### Table of crystals that contain aluminium with Debye temperature, Young's modulus and formation energy

We tabulate the Debye temperature, Young's modulus and formation energy for 8 crystals that contain aluminium. Every entry was calculated. The method is PBE, and the program is the unnamed code.

| crystal | elastic Debye temperature (K) | Young's modulus (GPa) | formation energy (eV/atom) |
|---|---|---|---|
| Sc4AlN5 (R-3m) | 874.36 | 355 | -1.713 |
| ScAlO3 (cubic perovskite) | 869.84 | 321 | -2.823 |
| TiAl2Pt (Heusler) | 347.48 | 143 | -0.617 |
| AlGaBi2O6 (R3) | 347.47 | 126 | -1.747 |
| GaAlP2 (Pmn2_1) | 472.61 | 122 | -0.533 |
| AlGaIn2AsP3 (Cm) | 336.69 | 93 | -0.352 |
| Al2GaIn3As3P3 (P31m) | 313.49 | 85 | -0.312 |
| Al3In3Bi3AsP2 (Cm) | 221.55 | 60 | -0.114 |

The formation energy mostly falls as the Young's modulus grows. A few crystals may break this pattern. An exception: Sc4AlN5 has a Young's modulus of 355 GPa, above the 321 GPa of ScAlO3. Its formation energy, -1.713 eV/atom, is higher than the -2.823 eV/atom of ScAlO3.